This table presents the maximum zone-centre phonon frequency without LO shift, elastic constant C33 and formation energy of 7 crystals that contain hafnium. The values were computed with MACE-MPA-0 using MACE.

```
crystal     structure  max. phonon at Γ, no LO shift (cm⁻¹)  C33 (GPa)  formation energy (eV/atom)
HfTi2Pb3O9       P4mm                                876.57      49.70                       −2.54
HfTiCd2O6          R3                                679.92     150.13                       −2.50
Hf2TiC2N         I4mm                                648.38     584.53                       −1.27
ZrHf5N6         P-6m2                                588.31     526.90                       −1.77
Hf3MoC2N2        P4mm                                554.24     484.33                       −1.09
Hf2MoSi6       I4/mmm                                341.20     255.63                       −0.41
Zr2HfTiSe8      I-42m                                238.79     104.78                       −1.01
```

- The extremes of the maximum zone-centre phonon frequency without LO shift in this set are HfTi2Pb3O9, at 876.57 cm⁻¹, and Zr2HfTiSe8, at 238.79 cm⁻¹, the former being the highest and the latter the lowest.
- As a rule, those crystals whose maximum zone-centre phonon frequency without LO shift is higher have a formation energy that is lower.
- Not every pair follows the trend. Hf2TiC2N, whose maximum zone-centre phonon frequency without LO shift is higher than that of ZrHf5N6 (648.38 cm⁻¹ versus 588.31 cm⁻¹), has a formation energy of −1.27 eV/atom, which is higher than the −1.77 eV/atom found for ZrHf5N6.

Whether each of these crystals can actually be made is not settled by such calculations, and some are known only on paper.